Using SevenNet 0.13.0 at the SevenNet-l3i5 level, we obtain the elastic constant C12 and Young's modulus of 9 crystals of three elements, listed in the table.

| crystal | C12 (GPa) | Young's modulus (GPa) |
|---|---|---|
| ScAlO3 (R3c) | 163.96 | 245 |
| MnCoB2 (I-4m2) | 215.04 | 225 |
| TaCo2Ir (P4/mmm) | 231.85 | 189 |
| TiAl6Co6 (P6/mmm) | 130.84 | 186 |
| Ru4Si3Ge (R3) | 98.34 | 140 |
| ScVZn2 (P4/mmm) | 113.26 | 81 |
| Al3Cu3Rh2 (P-6m2) | 137.74 | 79 |
| Si3Ge3Sn2 (P3m1) | 42.19 | 66 |
| ZrGe3Sn4 (P3m1) | 40.88 | 27 |

Sorting by elastic constant C12, we find that the Young's modulus mostly rises along with it. TaCo2Ir departs from this tendency. Its elastic constant C12 is higher than that of ScAlO3 (231.85 GPa against 163.96 GPa), but its Young's modulus is lower (189 GPa against 245 GPa). TaCo2Ir gives the highest elastic constant C12, 231.85 GPa. At the other end, ZrGe3Sn4 gives 40.88 GPa. Averaging over the 3 crystals that contain germanium, we obtain an elastic constant C12 of 60.47 GPa. The remaining crystals average 165.45 GPa.